## On the band gap and effective hole mass of crystals of space group Cm

The table below lists the band gap and effective hole mass of 10 crystals of space group Cm, as they were calculated with optB88-vdW in CP2K 2026.2. Before these calculations, the structures had been relaxed with a different method, r2SCAN+D3(BJ). The mean atomic mass was derived from the formula of each crystal rather than from the calculations.

```
crystal     mean atomic mass (u)  band gap (eV)  hole mass (mₑ)
Ga3InSe4                      80          0.625           0.197
ZrHf2Se4S2                    92          0.680           0.346
W2TeSe2S                     114          0.831           0.934
W4TeSe6S                     114          0.852           0.897
W2Mo2Se5S3                    88          0.861           0.841
W3MoTe4Se4                   123          0.869           1.133
Ga5InTe6                     102          0.894           0.371
W2Mo3Se7S3                    87          0.899           0.853
W4SeS7                        87          0.975           0.693
W3Se2S4                       93          0.989           0.732
```

The values of the effective hole mass spanned the range between Ga3InSe4, with 0.197 mₑ, and W3MoTe4Se4, with 1.133 mₑ. The effective hole mass and the mean atomic mass went largely together: a larger effective hole mass usually came with a higher mean atomic mass. One exception was W2Mo3Se7S3: its effective hole mass was larger than that of Ga5InTe6 (0.853 mₑ against 0.371 mₑ), yet its mean atomic mass, 87 u, was lower than the 102 u of Ga5InTe6. The mean effective hole mass was 0.869 mₑ for the 7 crystals that contain tungsten and 0.305 mₑ for the others.

It should be kept in mind that some of these crystals existed only on paper, and calculations of this kind did not establish whether each could be made.